Table of net spin moment per atom and volume per atom, crystals that contain germanium

Calculated values of net spin moment per atom and volume per atom for 11 crystals that contain germanium follow. Method: PBE. Program: VASP 6.6.1. The column of mean atomic mass comes from the chemical formula alone.

| crystal | net moment per atom (μB) | mean atomic mass (u) | volume per atom (Å³) |
|---|---|---|---|
| Hf3Ni4Si2Ge2 (Immm) | 0.0 | 88 | 14.48 |
| Ru8SiGe3 (P-6m2) | 0.3 | 88 | 14.08 |
| CoPd5SiGe2 (Pm) | 0.1 | 85 | 14.83 |
| La2Fe3Ge5 (Ibam) | 0.3 | 81 | 17.93 |
| Y3NiGe2 (Pnma) | 0.0 | 78 | 22.44 |
| Sr2Co2Ge (Fdd2) | 0.3 | 73 | 22.03 |
| Sr3Fe4Ni2Ge6 (Immm) | 0.0 | 69 | 18.06 |
| Mn6GeSn (P4/mmm) | 1.6 | 65 | 13.25 |
| Mn2CoCuGe2 (P-6m2) | 1.0 | 63 | 12.86 |
| Mn4Co11Ge5 (R-3m) | 1.2 | 62 | 11.72 |
| Mg3Mn6Ge5 (P6_3/m) | 1.3 | 55 | 16.16 |

Where the mean atomic mass is higher, the net spin moment per atom is usually smaller. Ru8SiGe3 has a higher mean atomic mass than Sr3Fe4Ni2Ge6 (88 u against 69 u). Its net spin moment per atom is nevertheless larger: 0.3 μB against 0.0 μB. Mean net spin moment per atom: 1.3 μB for the 4 crystals that contain manganese, 0.1 μB for the rest. Calculated volumes at PBE are usually a little above measured ones, so densities come out a little low.